Effective electron mass, band gap and effective hole mass of crystals of space group R-3m

The table lists 6 crystals of space group R-3m with their effective electron mass, band gap and effective hole mass. Every value comes from my r2SCAN calculations in GPAW. The structures themselves come from an earlier relaxation with PBE.

\begin{tabular}{lrrr}
\hline
crystal & electron mass (mₑ) & band gap (eV) & hole mass (mₑ) \\
\hline
Li4CdP2 & 0.54 & 0.92 & 0.648 \\
ScInN2 & 0.74 & 2.29 & 0.430 \\
CsLuS2 & 0.45 & 2.49 & 0.557 \\
RbLuS2 & 0.51 & 2.73 & 0.541 \\
KLuS2 & 0.53 & 2.76 & 0.538 \\
LiTlF4 & 0.65 & 2.99 & 4.292 \\
\hline
\end{tabular}

There is no pattern I can make out linking effective hole mass to effective electron mass for these crystals. For the 3 crystals that contain sulfur I get a mean effective electron mass of 0.50 mₑ, against 0.64 mₑ for all the others.